Defect formation energy and gap between filled and empty levels across a set of point defects in crystals that contain cadmium

The table gives calculated values of the defect formation energy and gap between filled and empty levels for 15 point defects in crystals that contain cadmium. The calculations were done in CP2K with PBE.

| crystal | crystal structure | defect | defect formation energy (eV) | gap between filled and empty levels (eV) |
|---|---|---|---|---|
| ZnCdSeS | Pmm2 | Zn vacancy, cell of 31 atoms | 3.6 | 0.00 |
| Zn5CdO6 | Pmm2 | O vacancy (site 1 of 4), cell of 23 atoms | 3.1 | 0.70 |
| MgCd4Se5 | R3m | Mg-on-Cd antisite (site 3 of 4), cell of 30 atoms | -1.0 | 0.81 |
| ZnCd2Se2S | Imm2 | Se-on-S antisite, cell of 30 atoms | 0.1 | 0.66 |
| CdHgTeS | P3m1 | Hg vacancy, cell of 35 atoms | 1.7 | 0.00 |
| CdPtF6 | R-3 | Cd interstitial, cell of 33 atoms | -0.1 | 1.16 |
| ZnCdW2O8 | P2 | O vacancy (site 2 of 4), cell of 23 atoms | 4.1 | 1.47 |
| CdSnCl6 | – | Sn vacancy, sheet, cell of 31 atoms | 8.1 | 0.00 |
| Li2CdGeO4 | C222_1 | O vacancy (next to 1 Ge), cell of 31 atoms | 3.2 | 2.39 |
| In2CdO4 | spinel | In interstitial, cell of 29 atoms | 3.4 | 0.00 |
| CdPbSeS | R3m | Se-on-S antisite, cell of 28 atoms | 0.1 | 0.57 |
| Cd3SeS2 | P3m1 | S vacancy (site 2 of 2), cell of 23 atoms | 2.6 | 1.07 |
| Cd2WMoO8 | P2 | O vacancy (site 1 of 4), cell of 23 atoms | 3.6 | 1.01 |
| CdHg2Te2Se | P3m1 | Cd vacancy, cell of 23 atoms | 2.4 | 0.00 |
| Zn4Cd4Te7S | Cm | Zn vacancy (site 2 of 4), cell of 31 atoms | 2.1 | 0.00 |

For the crystals that contain tellurium, 3 in total, the mean gap between filled and empty levels is 0.00 eV. For the rest it is 0.82 eV. For this set of crystals, the gap between filled and empty levels does not follow the defect formation energy in any obvious way. The defect energies are for neutral defects, with atoms exchanged with the pure elements.